This memo covers 9 gallium vacancies in crystals that contain nitrogen. For each, outward shift of the neighbours, maximum atomic spin moment and maximum shift of a host atom were calculated with PBEsol, using VASP.

| crystal | crystal structure | defect | mean outward shift of neighbours (Å) | max. spin moment of an atom (μB) | max. shift of a host atom (Å) |
|---|---|---|---|---|---|
| GaAl3N4 | C222 | Ga vacancy, −2.4% biaxial strain in the (110) plane, cell of 31 atoms | 0.1 | 0.449 | 0.13 |
| GaAlN2 | P-4m2 | Ga vacancy, cell of 31 atoms | 0.2 | 0.419 | 0.17 |
| AlGa5N6 | Cm | Ga vacancy (site 4 of 5), cell of 35 atoms | 0.2 | 0.441 | 0.20 |
| AlGa2N3 | P3m1 | Ga vacancy (site 1 of 4), cell of 47 atoms | 0.2 | 0.465 | 0.24 |
| Ga5InN6 | Cm | Ga vacancy (site 5 of 5), cell of 35 atoms | 0.2 | 0.428 | 0.29 |
| Al2Ga2InN5 | Cm | Ga vacancy (site 2 of 2), cell of 29 atoms | 0.2 | 0.459 | 0.24 |
| AlGa3In4N8 | P-4 | Ga vacancy (site 2 of 2), cell of 31 atoms | 0.4 | 0.187 | 0.36 |
| ScGaInN3 | Imm2 | Ga vacancy, −2.4% biaxial strain in the (001) plane, cell of 29 atoms | 0.4 | 0.475 | 0.39 |
| Sc2GaN3 | P3m1 | Ga vacancy (site 1 of 2), cell of 35 atoms | 0.5 | 0.478 | 0.62 |

The trend is positive. Crystals whose outward shift of the neighbours is larger usually show a larger maximum shift of a host atom. Mean maximum shift of a host atom: 0.22 Å for the 6 crystals that contain aluminium, 0.43 Å for the rest. The Ga vacancy in Sc2GaN3 has the largest maximum shift of a host atom in the table, at 0.62 Å. The Ga vacancy in GaAl3N4 has the smallest, at 0.13 Å.